For 9 point defects in crystals that contain cobalt, maximum atomic spin moment and density of states near the Fermi level were computed at the LDA level with FLEUR, as listed below. All geometries come from a prior relaxation with PBEsol.

```
crystal    crystal structure                      defect  max. spin moment of an atom (μB)  DOS within 0.4 eV of the Fermi level (states/eV per atom)
CoNi2Cu3                P3m1                      25% Ga                             1.571                                                        0.8
CoNiCu                  P3m1                      25% Mn                             2.937                                                        1.2
Co2Pd                  P-6m2                      25% Au                             1.881                                                        1.1
CoNiPt                  P3m1                      25% Pd                             1.819                                                        1.2
Fe5Co4Ni              P4/mmm                      20% Cu                             2.592                                                        1.0
Fe3CoNiPd               P4mm                    16.7% Al                             2.790                                                        1.0
FeCoNiPd                Pmmm                      25% Au                             2.807                                                        0.9
AlFeCo2              Heusler  Ga-doped, cell of 32 atoms                             2.633                                                        0.6
Fe2Co3Pt3              P-4m2                      25% Cu                             2.772                                                        1.2
```

Knowing the density of states near the Fermi level of an entry says little about its maximum atomic spin moment in this table.